**Results for crystals that contain fluorine: effective electron mass and minimum direct gap**

We calculated the effective electron mass and minimum direct gap of 7 crystals that contain fluorine with PBEsol, using SIESTA, and collect the values below. Before these calculations, all structures were relaxed with a different method, r2SCAN. The mean atomic mass column is computed from the chemical formula alone.

```
crystal,electron mass (mₑ),mean atomic mass (u),minimum direct gap (eV)
Li2PbF6 (P321),0.9,37.23,3.3
Li2GeF6 (P321),0.8,22.28,6.4
Li2SnF6 (P321),0.8,27.40,5.3
Li2SiF6 (P321),0.7,17.33,8.4
K3SiF7 (P4/mbm),0.5,25.31,6.2
CsScTl2F6 (I4/m),0.5,70.06,4.1
In2CdF4 (I4/mmm),0.5,59.72,2.6
```

- In most pairs of crystals, the one with the higher mean atomic mass has the smaller minimum direct gap.
- CsScTl2F6 and Li2PbF6 go against this tendency. CsScTl2F6 has the higher mean atomic mass (70.06 u against 37.23 u), yet its minimum direct gap, 4.1 eV, is larger than that of Li2PbF6, 3.3 eV.
- The series Li2SiF6 8.4 eV, Li2GeF6 6.4 eV, Li2SnF6 5.3 eV, Li2PbF6 3.3 eV replaces one element by the next heavier one in its group. The minimum direct gap drops each time.
- Li2SiF6 reaches the largest minimum direct gap in the table (8.4 eV), while In2CdF4 has the smallest (2.6 eV).